The table lists the band gaps of 17 crystals that contain magnesium, calculated with PBEsol in ABINIT 10.8.3. All structures had first been relaxed, using PBE. Unlike the other columns, the mean atomic mass comes from the formula alone.

```
crystal             band gap (eV)  mean atomic mass (u)
YbMg2BiSb (P3m1)             0.00                110.48
LuMg (CsCl type)             0.00                 99.64
MgZnTe2 (R3m)                1.19                 86.22
MgZn2Hg3S6 (P3m1)            0.25                 79.10
Mg2Zn2TeSe3 (Fmm2)           1.42                 67.99
Mg3Te2Se (P3m1)              1.72                 67.85
MgSe (wurtzite)              2.41                 51.64
Mg2SeS (P3m1)                2.62                 39.91
MgSnO3 (R-3)                 2.50                 38.20
MgCuS2 (P-4m2)               0.00                 37.99
Mg2SnO4 (spinel)             1.82                 33.05
MgS (wurtzite)               3.22                 28.18
MgSi3 (P-6m2)                0.00                 27.14
MgTiO3 (R-3)                 3.53                 24.03
Mg2TiO4 (spinel)             4.42                 22.92
Mg2SiO4 (spinel)             4.65                 20.10
Mg3N2O8 (P2_1/c)             5.03                 17.61
```

For MgSnO3, mean atomic mass 38.20 u and band gap 2.50 eV, for MgCuS2, 37.99 u and 0.00 eV: close in mean atomic mass, clearly apart in band gap. In most cases, the crystals with the higher mean atomic mass have the smaller band gap. Against this tendency, MgSe has a higher mean atomic mass than MgSi3 (51.64 u against 27.14 u) and yet a larger band gap (2.41 eV against 0.00 eV). The 6 crystals that contain oxygen have a mean band gap of 3.66 eV, the others one of 1.17 eV.